# Calculated effective electron mass and mean nearest-neighbour distance for crystals of four elements

The table lists the effective electron mass and mean nearest-neighbour distance of 17 crystals of four elements, calculated with optB88-vdW in CP2K.

| crystal | structure | electron mass (mₑ) | mean nearest-neighbour distance (Å) |
|---|---|---|---|
| YAgI2F2 | R3m | 2.85 | 2.53 |
| Cs2PtH3F3 | Fmm2 | 2.13 | 2.08 |
| BaMo2Se2O11 | Cmc2_1 | 2.11 | 1.83 |
| LuPbAsI2 | P-6m2 | 1.24 | 3.07 |
| ZrTiPb2O6 | P4mm | 0.88 | 2.09 |
| AlInAsCl | R3m | 0.51 | 2.62 |
| AuBiNF | P3m1 | 0.44 | 2.23 |
| Ge3SnSe2S2 | Pm | 0.38 | 2.54 |
| CsRbICl | P4mm | 0.38 | 3.48 |
| K2GaInS4 | I-4 | 0.34 | 2.55 |
| YSc2InN4 | Pmmm | 0.31 | 2.32 |
| Si2GeSnO8 | Imm2 | 0.28 | 1.82 |
| Tl2SnPbI6 | P4/m | 0.18 | 3.29 |
| ZnHgPb6Te8 | P2/m | 0.14 | 3.00 |
| Al3Ga2InP6 | P3m1 | 0.14 | 2.40 |
| ZnHgSn2O6 | R3 | 0.12 | 2.10 |
| Al5Ga2As6P | Cm | 0.09 | 2.45 |

In this table, mean nearest-neighbour distance and effective electron mass show no clear relation. Compare YAgI2F2 and Ge3SnSe2S2: nearly equal mean nearest-neighbour distance (2.53 Å, 2.54 Å), clearly different effective electron mass (2.85 mₑ, 0.38 mₑ).